The table lists the formation energy and density of 10 crystals that contain tellurium, calculated with PBEsol in GPAW.

| crystal | structure | formation energy (eV/atom) | density (g/cm³) |
|---|---|---|---|
| NaAg2SbTe4 | I-42m | -0.1189 | 5.30 |
| In2Cu2TeS3 | C2 | -0.4267 | 5.30 |
| Sr4Te3O | Pm-3m | -1.6365 | 4.76 |
| Mn2ZnTe3 | P-3m1 | -0.0125 | 7.05 |
| RuTe2 | Pnnm | -0.3748 | 8.82 |
| Cd3TeSeS | Imm2 | -0.5065 | 5.57 |
| Na6GeTe | Pmmm | -0.2444 | 1.87 |
| Zn2Cd2SnTe5 | Cc | -0.2757 | 5.75 |
| Ga2In2TeSe3 | Fmm2 | -0.4089 | 5.95 |
| HgPb3Te3Se | Amm2 | -0.3001 | 8.44 |

Comparing density with formation energy across the table reveals no clear pattern. Of all entries, RuTe2 has the highest density, at 8.82 g/cm³, and Na6GeTe the lowest, at 1.87 g/cm³.